We calculated change in volume per atom and distance to the site's neighbours for 16 point defects in crystals that contain gallium with PET-OMat-S+D3(BJ), using UPET 0.3.1. The table gives the results.

| crystal | crystal structure | defect | change in volume (%) | mean distance to neighbours (Å) |
|---|---|---|---|---|
| AgGaS2 | I-42d | 25% In | 3.4 | 2.47 |
| GaSe | P6_3/mmc | 6.25% Bi, −0.8% biaxial strain in the (0001) plane | 1.5 | 2.71 |
| GaAl3N4 | Pm-3m | Zn-doped, cell of 32 atoms | 1.1 | 2.09 |
| Al5GaN6 | R3 | Pb-doped, cell of 48 atoms | 1.7 | 2.14 |
| Ga3InSe4 | P3m1 | 16.7% Sn | 2.0 | 2.72 |
| AlGa2SbAs2 | Cm | Ge-doped, cell of 36 atoms | −1.2 | 2.44 |
| Ga2SeS | P-6m2 | Cl-doped, cell of 32 atoms | 1.2 | 2.54 |
| GaInTe2 | P-6m2 | 12.5% Pb | 1.9 | 2.92 |
| AlGaSbAs | Pmm2 | 12.5% Ti, −3% biaxial strain in the (001) plane | 0.4 | 2.57 |
| GaInSeS | P-6m2 | Mg-doped, cell of 32 atoms | −0.6 | 2.59 |
| GaInSe2 | P-3m1 | Pb-doped, cell of 32 atoms | 0.8 | 2.75 |
| InGaZnO4 | R3m | Sn-doped, cell of 28 atoms | 3.3 | 2.05 |
| AlGa5N6 | Cm | Pb-doped, cell of 36 atoms | 2.7 | 2.16 |
| Ga2TeSe | P-6m2 | Hg-doped, cell of 32 atoms | 0.5 | 2.76 |
| GaIn3Se3S | P3m1 | P-doped, cell of 32 atoms | −0.6 | 2.50 |
| Al2GaInO6 | Cm | Cl-doped, cell of 30 atoms | 4.9 | 2.47 |

In this set, the change in volume per atom does not follow the distance to the site's neighbours in any clear way.